Here you find 13 films that contain selenium with their ionisation energy and minimum direct gap, each calculated with HSE06 in VASP 6.6.1. Before these calculations, another method, LDA, relaxed the structures.

| crystal | crystal structure | film | ionisation energy (eV) | minimum direct gap (eV) |
|---|---|---|---|---|
| Mg4Se3S(11-20) | R3m | 6.2 Å | 6.61 | 3.8 |
| BeSe(110) | zinc blende | 5.4 Å | 6.66 | 3.2 |
| ZnSe(110) | zinc blende | 9.8 Å | 6.23 | 3.1 |
| BiSeI(010) | Pnma | 8.4 Å | 6.40 | 2.5 |
| InTlSe2(101) | I4/mcm | 5.1 Å | 5.67 | 2.4 |
| Cd3Te2Se(11-20) | P3m1 | 8.9 Å | 5.85 | 2.3 |
| GaCuSe2(110) | I-42d | 7.8 Å | 5.77 | 2.2 |
| Sc2GeTe2Se2(100) | Imm2 | 5.6 Å | 4.79 | 1.7 |
| Bi2Se3(100) | Pnma | 11.6 Å | 5.58 | 1.6 |
| TlSe(101) | I4/mcm | 10.3 Å | 5.31 | 1.4 |
| CuBiSeO(100) | P4/nmm | 3.9 Å | 4.20 | 1.4 |
| ScIn3Te2Se2(100) | – | 8 Å, Se at the surface | 5.73 | 1.4 |
| Ge2SnTe2Se(11-20) | P3m1 | 6.2 Å | 4.75 | 0.8 |

Sort the table by minimum direct gap, and the ionisation energy mostly increases along with it. Sc2GeTe2Se2(100) and ScIn3Te2Se2(100) go against the tendency. The minimum direct gap of Sc2GeTe2Se2(100) is larger (1.7 eV, compared with 1.4 eV), and still its ionisation energy is lower: 4.79 eV compared with 5.73 eV. The mean minimum direct gap is 1.5 eV for the 4 crystals that contain tellurium and 2.4 eV for the rest.